Below are the density, elastic constant C11, mean nearest-neighbour distance and minimum optical phonon frequency of 14 crystals of two elements. We calculated them with PET-OMAD-S, using UPET.

```
crystal   structure  density (g/cm³)  C11 (GPa)  mean nearest-neighbour distance (Å)  min. optical phonon at Γ (cm⁻¹)
Mg3P     Cu3Au type              2.3         44                                2.977                             69.8
BaGe2     CdI2 type              5.8         85                                2.817                            103.0
Pt3Sn7        Im-3m             10.7         89                                2.809                             17.7
Hf3Pt4       I4/mmm             17.7        205                                2.729                             56.1
CuAg         P4/mmm             10.2        197                                2.680                            152.8
SrSi2     CdI2 type              3.5        117                                2.642                            158.1
Cu3Pt    Cu3Au type             13.0        227                                2.592                            134.4
Ta2Be        I4/mcm             14.2        282                                2.508                             89.2
NiCu3    Cu3Au type              9.4        202                                2.498                            177.4
PdSi2      fluorite              5.7        147                                2.492                            252.9
NbN          I4_1md              8.3        582                                2.212                            187.3
OsO2         rutile             11.7        308                                1.944                            155.2
GeO2          I-42d              3.6         59                                1.754                            153.1
SrC2         I4/mmm              3.4         91                                1.754                            186.6
```

Of all the crystals here, NbN has the highest elastic constant C11: 582 GPa. At the other end sits Mg3P, with 44 GPa. Crystals with a higher density tend to have a higher elastic constant C11 as well. The rule is not strict. Hf3Pt4 is an exception. Its density is higher than that of NbN (17.7 g/cm³ against 8.3 g/cm³). Yet its elastic constant C11 is lower: 205 GPa against 582 GPa.